Density of states near the Fermi level, Fermi velocity, maximum atomic spin moment and degree of spin polarisation near the Fermi level in a set of crystals that contain manganese

Below you'll find density of states near the Fermi level, Fermi velocity, maximum atomic spin moment and degree of spin polarisation near the Fermi level of 11 crystals that contain manganese, as calculated with PBE in FLEUR MaX-R8.1. Before these runs, all structures were relaxed with PBEsol.

```
crystal,DOS within 0.2 eV of the Fermi level (states/eV per atom),mean Fermi velocity (×10⁵ m/s),max. spin moment of an atom (μB),degree of spin polarisation (%)
MnCo2Pt (Pmmm),1.55,2.24,1.6,3
MnMo (Cmmm),0.96,4.38,1.5,39
MnCrAsP (P3m1),0.78,2.99,2.1,7
HfVMn2 (Heusler),0.71,3.77,0.5,26
MnN (rock salt),0.60,5.12,2.5,20
Mn2CdSi (P4/mmm),0.54,3.89,2.2,38
MnCrSe2 (P-3m1),0.54,2.89,3.8,70
MnGaPt2 (Heusler),0.51,6.14,3.6,18
MnO (P4_2/mmc),0.50,2.65,3.0,18
LuMnRh2 (Heusler),0.45,3.10,3.7,45
TiMnRh2 (Heusler),0.33,3.75,3.7,17
```

For MnCo2Pt the Fermi velocity is 2.24 ×10⁵ m/s, the lowest in the set, whereas MnGaPt2 reaches 6.14 ×10⁵ m/s, the highest. Comparing degree of spin polarisation near the Fermi level with Fermi velocity across the table, I don't see a clear pattern.